Table of net spin moments per atom for crystals of two elements

For 6 crystals of two elements, I computed the net spin moments per atom with GPAW at the PW91 level, and the results are collected in the following table. I obtained the mean atomic mass from the formula, not from the calculations.

```
crystal  structure  mean atomic mass (u)  net moment per atom (μB)
MnIr        P4/mmm                123.58                     0.000
MnPd     CsCl type                 80.68                     0.000
TiCu     CsCl type                 55.71                     0.435
VGe3         Pm-3n                 67.21                     0.447
MnGa        P4/mmm                 62.33                     1.235
FeO      rock salt                 35.92                     2.000
```

Where one crystal has a larger net spin moment per atom than another, its mean atomic mass is in most cases lower. The tendency does not hold for VGe3 and TiCu. The net spin moment per atom is 0.447 μB for VGe3 and 0.435 μB for TiCu, so it is larger for VGe3, whereas the mean atomic mass of VGe3 (67.21 u) is higher than that of TiCu (55.71 u).